Calculated minimum direct gaps of crystals of space group R3m

The 18 crystals of space group R3m in the table below were treated with LAK in VASP 6.6.1, and their calculated minimum direct gaps are listed. Structural relaxation had been performed separately, using PBE, before the properties were calculated. It should be borne in mind that the mean atomic mass is determined by the formula and not by the calculations.

\begin{tabular}{lrr}
\hline
crystal & minimum direct gap (eV) & mean atomic mass (u) \\
\hline
Pb4TeSe2S & 1.135 & 143.30 \\
NaBiTeSe & 1.937 & 109.64 \\
BaPbSO & 2.560 & 98.15 \\
CsRbICl & 4.041 & 95.18 \\
AlGa4As5 & 1.255 & 68.05 \\
Ga4BAs5 & 0.241 & 66.43 \\
Mg2AsI & 1.442 & 62.61 \\
MgCdSeS & 2.492 & 61.94 \\
MgZn3HgS5 & 1.650 & 58.13 \\
In2O3 & 1.556 & 55.53 \\
B2SbAs & 1.798 & 54.58 \\
GaB3Sb2P2 & 0.965 & 50.95 \\
BaTiO3 & 3.588 & 46.64 \\
K2TaNbO6 & 2.822 & 44.80 \\
Al3Ga2AsP4 & 2.170 & 41.92 \\
Mg2Zn3Cd2O7 & 0.523 & 41.54 \\
MgZn3SnO6 & 0.672 & 39.56 \\
Y2Sc2AlN5 & 1.655 & 36.47 \\
\hline
\end{tabular}

No clear relationship between the minimum direct gap and the mean atomic mass is apparent in this table. The 3 crystals that contain zinc have a mean minimum direct gap of 0.948 eV, compared with 1.977 eV for the remainder.